Crystals that contain hafnium: densities of states near the Fermi level

We calculated the densities of states near the Fermi level of 13 crystals that contain hafnium with WC, using Quantum ESPRESSO, and list them in the table. The crystal structures had been relaxed beforehand with a different method, r2SCAN. Only the mean atomic mass is not a calculated result. It is obtained from the formula.

| crystal | DOS within 0.2 eV of the Fermi level (states/eV per atom) | mean atomic mass (u) |
|---|---|---|
| HfTaGeO6 (Imm2) | 0.09 | 58.67 |
| ZrHf2C3 (I4/mmm) | 0.14 | 80.71 |
| HfTa2WC4 (R3m) | 0.31 | 96.53 |
| HfTa2MoC4 (R3m) | 0.32 | 85.55 |
| HfNiRu2Si4 (Pm) | 0.34 | 68.96 |
| Hf3Nb2N5 (R-3m) | 0.35 | 79.13 |
| ZrHf2WN4 (P3m1) | 0.38 | 86.01 |
| ZrHfMoN3 (I4mm) | 0.46 | 67.95 |
| ZrHf2VN4 (P3m1) | 0.50 | 69.40 |
| HfTi2NiSi4 (Pm) | 0.55 | 55.66 |
| HfTiCl6 (Fm-3m) | 0.59 | 54.88 |
| ZrHf2AsC (R3m) | 0.59 | 107.03 |
| HfV2 (cubic Laves) | 2.28 | 93.46 |

The highest density of states near the Fermi level belongs to HfV2 (2.28 states/eV per atom) and the lowest to HfTaGeO6 (0.09 states/eV per atom). In this table, the mean atomic mass and the density of states near the Fermi level show no clear relation to each other.